Table of band gap, ionisation energy and electron affinity for single layers

For 8 single layers, the band gap, ionisation energy and electron affinity were calculated with AM05 using Quantum ESPRESSO and are given below. All calculations start from structures relaxed with PBEsol.

```
crystal      band gap (eV)  ionisation energy (eV)  electron affinity (eV)
Zr3Cl4F2              1.12                   3.980                    2.86
Sc2Sb2Te3S3           0.84                   5.008                    4.17
BiSb3Te6              0.76                   4.953                    4.19
BiSb3Se6              0.57                   5.409                    4.84
BiSb3S6               0.70                   5.752                    5.05
ZrSe2                 0.36                   5.504                    5.14
SnSe2                 0.78                   5.947                    5.17
HfSnS4                0.28                   6.460                    6.18
```

Among these crystals, the band gap is largest for Zr3Cl4F2, at 1.12 eV, and smallest for HfSnS4, at 0.28 eV. The electron affinity and the band gap tend to run in opposite directions: a larger electron affinity usually comes with a smaller band gap. SnSe2 does not follow this tendency: its electron affinity is larger than that of BiSb3Se6 (5.17 eV compared with 4.84 eV), yet its band gap is larger (0.78 eV compared with 0.57 eV). ZrSe2 and SnSe2 have almost the same electron affinity (5.14 eV and 5.17 eV) but clearly different band gap (0.36 eV and 0.78 eV).